For 13 crystals of three elements, the table gives the heat capacity at 300 K, linear thermal expansion coefficient at 300 K, entropy at 298 K and maximum zone-centre phonon frequency without LO shift as PET-OMAD-S calculations in UPET yield them.

| crystal | structure | isobaric heat capacity at 300 K (J/(K·mol of atoms)) | linear thermal expansion at 300 K (×10⁻⁶/K) | entropy at 298 K (J/(K·mol of atoms)) | max. phonon at Γ, no LO shift (cm⁻¹) |
|---|---|---|---|---|---|
| CsBiSe2 | R-3m | 25.54 | 24 | 50.09 | 147 |
| TaW2N3 | R32 | 20.23 | 6 | 21.09 | 525 |
| MgCdAg2 | Heusler | 25.23 | 23 | 42.22 | 216 |
| YSc2N3 | P-3m1 | 19.82 | 9 | 17.07 | 633 |
| AlNiCu2 | P2/m | 23.39 | 13 | 28.97 | 336 |
| TaInNi2 | Heusler | 24.65 | 13 | 38.04 | 200 |
| LaIrSi3 | I4mm | 23.10 | 12 | 30.28 | 383 |
| ZnPdF6 | R-3 | 21.00 | 22 | 23.65 | 570 |
| Li2PdSb | F-43m | 23.13 | 19 | 30.69 | 364 |
| NbInO4 | P2/c | 19.28 | 4 | 19.32 | 779 |
| BaCu2Se2 | I4/mmm | 26.02 | 29 | 44.49 | 175 |
| InBSb2 | P-4m2 | 22.46 | 6 | 34.09 | 490 |
| Nb2BAs | P6_3/mmc | 21.00 | 6 | 22.98 | 611 |

CsBiSe2 has the lowest maximum zone-centre phonon frequency without LO shift of the set and NbInO4 the highest, with 147 cm⁻¹ and 779 cm⁻¹. The maximum zone-centre phonon frequency without LO shift and the heat capacity at 300 K mostly move in opposite directions in this table. Nb2BAs and TaW2N3 run against this trend: Nb2BAs has the higher maximum zone-centre phonon frequency without LO shift (611 cm⁻¹ against 525 cm⁻¹), yet its heat capacity at 300 K is higher, 21.00 J/(K·mol of atoms) against 20.23 J/(K·mol of atoms).